In the following table, 6 rhodium-doped crystals are compared by their gap between filled and empty levels, substitution energy, change in volume per atom and distance to the site's neighbours. These values come from calculations with r2SCAN in VASP.

```
crystal    crystal structure                      defect  gap between filled and empty levels (eV)  substitution energy (eV)  change in volume (%)  mean distance to neighbours (Å)
Si2N2O                Cmc2_1  Rh-doped, cell of 30 atoms                                       1.0                       7.9                   2.0                             1.94
ZnO                 wurtzite  Rh-doped, cell of 36 atoms                                       0.4                       3.9                   1.3                             2.14
HfO2                P4_2/nmc  Rh-doped, cell of 24 atoms                                       1.0                      10.2                   0.6                             1.99
ZnS                   P6_3mc  Rh-doped, cell of 36 atoms                                       0.8                       2.6                   0.4                             2.38
Cu2ZnSnS4                I-4  Rh-doped, cell of 32 atoms                                       0.0                       1.2                  -0.3                             2.30
ZrO2                  P2_1/c  Rh-doped, cell of 24 atoms                                       0.5                       9.9                  -0.7                             2.16
```

The change in volume per atom and the distance to the site's neighbours tend to move in opposite directions, so a larger change in volume per atom usually comes with a smaller distance to the site's neighbours. An exception is Rh-doped ZnS: its change in volume per atom is larger than that of Rh-doped ZrO2 (0.4 % against -0.7 %), yet its distance to the site's neighbours is larger (2.38 Å against 2.16 Å). The distance to the site's neighbours ranges from 1.94 Å for Rh-doped Si2N2O up to 2.38 Å for Rh-doped ZnS.